For 15 crystals of space group Cm we compute the formation energy and minimum direct gap with PBE in ABINIT 10.8.3. The table gives the values. The mean atomic mass does not come from the calculations. It follows from the formula.

```
crystal      mean atomic mass (u)  formation energy (eV/atom)  minimum direct gap (eV)
AlB5P6                      22.24                      −0.293                    0.553
AlInBN3                     32.44                      −0.438                    0.909
YAl3In4N8                   46.32                      −0.567                    0.927
Al4AsP3                     34.47                      −0.594                    1.735
Al2InBN4                    29.45                      −0.639                    1.742
ScAlIn2N4                   44.70                      −0.655                    1.308
Mg2Hg2TeSe3                101.79                      −0.656                    0.304
AlGa2InS6                   47.36                      −0.670                    1.112
ZnCd3S4                     66.36                      −0.680                    1.206
Mg2Zn2TeSe3                 67.99                      −0.883                    1.404
Y2AlBN4                     33.95                      −1.045                    2.213
Si4SN4O                     21.64                      −1.256                    4.816
Ti4SN4O                     29.56                      −1.558                    2.038
Zr4SN4O                     46.90                      −1.798                    2.010
Sc2SiGeO7                   27.51                      −2.817                    4.543
```

- Si4SN4O gives the largest minimum direct gap, 4.816 eV. At the other end, Mg2Hg2TeSe3 gives 0.304 eV.
- In most cases a larger minimum direct gap comes with a lower formation energy.
- A comparison of Al4AsP3 and AlGa2InS6 runs against this tendency. Al4AsP3 has the larger minimum direct gap of the two (1.735 eV against 1.112 eV), while its formation energy (−0.594 eV/atom) is higher than that of AlGa2InS6 (−0.670 eV/atom).
- The mean minimum direct gap is 3.352 eV among the 4 crystals that contain oxygen and 1.219 eV among the others.